### Calculated volume per atom, minimum optical phonon frequency and maximum zone-centre phonon frequency without LO shift of crystals of three elements

The table below lists the volume per atom, minimum optical phonon frequency and maximum zone-centre phonon frequency without LO shift of 7 crystals of three elements. I calculated all values with MACE-MPA-0 in MACE 0.3.16.

| crystal | structure | volume per atom (Å³) | min. optical phonon at Γ (cm⁻¹) | max. phonon at Γ, no LO shift (cm⁻¹) |
|---|---|---|---|---|
| Ta3NbO8 | P4/mmm | 10.6 | -170.06 | 576.57 |
| TiNbNi4 | F-43m | 12.9 | 56.77 | 385.95 |
| MgNi2Ge | Heusler | 13.0 | 127.52 | 299.14 |
| Al3Cu2Ru | Fmm2 | 13.9 | -37.68 | 385.28 |
| Ti2NiMo3 | Cm | 15.3 | -54.08 | 233.95 |
| Hg4SnS5 | R-3m | 22.3 | -107.51 | 204.24 |
| HfTiTe4 | P-4m2 | 29.0 | -44.22 | 154.91 |

As a rule, where the maximum zone-centre phonon frequency without LO shift is higher, the volume per atom is smaller. Among the exceptions I count Al3Cu2Ru and MgNi2Ge. Here the crystal with the higher maximum zone-centre phonon frequency without LO shift, Al3Cu2Ru (385.28 cm⁻¹ against 299.14 cm⁻¹), has the larger volume per atom (13.9 Å³ against 13.0 Å³). The largest volume per atom in the table belongs to HfTiTe4 (29.0 Å³), the smallest to Ta3NbO8 (10.6 Å³). A word on reading the phonon frequencies below: any negative value is really an imaginary frequency shown with a minus sign. Such a frequency means that the structure is not stable in this form.